For 18 point defects in crystals that contain magnesium, the density of states near the Fermi level and distance to the site's neighbours given in the table were obtained from PBEsol calculations performed with VASP.

| crystal | crystal structure | defect | DOS within 0.4 eV of the Fermi level (states/eV per atom) | mean distance to neighbours (Å) |
|---|---|---|---|---|
| LaMg2Ni | Cmcm | 25% Pd | 0.61 | 2.8685 |
| MgCu2 | R-3m | 6.25% Fe, −1.5% biaxial strain in the (111) plane | 0.46 | 2.4426 |
| MgZn2 | P6_3/mmc | Cd-doped, cell of 36 atoms | 0.25 | 3.0483 |
| MgCd4Ag5 | P4/mmm | 10% Pd | 0.27 | 3.0234 |
| MgSc2Ga2 | P4/mbm | 25% Cd | 0.76 | 2.9097 |
| Mg2In | P-62m | 16.7% Au | 0.37 | 3.0320 |
| MgAuPd6 | P4/mmm | Ag-doped, cell of 32 atoms | 0.84 | 2.7941 |
| MgNi | CsCl type | Pt-doped, cell of 32 atoms | 0.47 | 2.6485 |
| GdMgNi4 | F-43m | Cu-doped, cell of 24 atoms | 0.81 | 2.4620 |
| Mg2Au3 | P-3m1 | 25% Pb | 0.33 | 3.1366 |
| Mg2Cd3Ag3 | P-6m2 | Ga-doped, cell of 24 atoms | 0.28 | 2.9383 |
| MgAl7 | R-3m | Ag-doped, cell of 32 atoms | 0.40 | 2.9106 |
| MgAgSb | I-4m2 | Se-doped, +1.2% biaxial strain in the (001) plane, cell of 24 atoms | 0.18 | 2.8306 |
| MgNi2O4 | I4_1/a | 12.5% Mn | 0.39 | 1.9006 |
| Li11Mg | P-6m2 | Cu-doped, cell of 48 atoms | 0.44 | 2.9124 |
| MgAl2Cu | Cmcm | Co-doped, cell of 32 atoms | 0.32 | 2.5159 |
| Y2MgGe2 | P4/mbm | 12.5% Si | 0.33 | 2.4539 |
| CaMg2 | P6_3/mmc | Zr-doped, cell of 36 atoms | 0.73 | 3.5357 |

Within this table, the distance to the site's neighbours and the density of states near the Fermi level show no clear relation to each other.